## Calculated mean nearest-neighbour distance, surface energy and work function of films with (10-10) faces

For 6 films with (10-10) faces, the mean nearest-neighbour distance, surface energy and work function were determined by calculation. The method was r2SCAN+D3(BJ)-ATM and the code was the unnamed code.

| crystal | crystal structure | film | mean nearest-neighbour distance (Å) | surface energy (J/m²) | work function (eV) |
|---|---|---|---|---|---|
| Ir3W(10-10) | P6_3/mmc | 9.5 Å | 2.660 | 3.4 | 5.09 |
| Ru2B3(10-10) | P6_3/mmc | 5.0 Å | 1.972 | 2.9 | 5.05 |
| MoN(10-10) | P6_3/mmc | 7.4 Å | 2.111 | 2.6 | 4.77 |
| Al3Pt2(10-10) | P-3m1 | 3.6 Å | 2.457 | 2.3 | 4.62 |
| CuPd3Sn4(10-10) | P-3m1 | 10.7 Å | 2.668 | 1.2 | 4.36 |
| NbS(10-10) | NiAs type | 11.3 Å | 2.445 | 1.1 | 4.07 |

Values of the work function range from 4.07 eV for NbS(10-10) to 5.09 eV for Ir3W(10-10). The ranking by work function coincides fully with the ranking by surface energy.